## A table of formation energy, density and lattice parameter a for crystals of space group P-62m that contain silicon

What follows is a table of 10 crystals of space group P-62m that contain silicon together with their formation energy, density and lattice parameter a. The values are not measured but calculated, using PBEsol as implemented in GPAW 26.7.0. The mean atomic mass is listed alongside the calculated values, although it follows simply from the composition given by the formula.

| crystal | formation energy (eV/atom) | density (g/cm³) | mean atomic mass (u) | a (Å) |
|---|---|---|---|---|
| Pt2Si | -0.66 | 16.075 | 139 | 6.50 |
| PdWSi | -0.23 | 12.452 | 106 | 6.16 |
| ZrWSi | -0.59 | 10.206 | 101 | 7.01 |
| Pd2Si | -0.74 | 9.573 | 80 | 6.49 |
| LuAgSi | -0.63 | 9.378 | 104 | 6.83 |
| NiPdSi | -0.68 | 8.649 | 64 | 6.10 |
| Nb3Co3SiGe2 | -0.56 | 8.539 | 70 | 6.20 |
| GaNi6Si2 | -0.50 | 8.045 | 53 | 6.54 |
| Zr3Cu3PdSi2 | -0.64 | 7.393 | 70 | 6.40 |
| Ti3Nb3SiGe2 | -0.66 | 6.918 | 66 | 6.81 |

As far as this set of crystals is concerned, the lattice parameter a gives no clear indication of the mean atomic mass. Of the crystals listed, ZrWSi has the largest lattice parameter a, 7.01 Å, and NiPdSi the smallest, at 6.10 Å.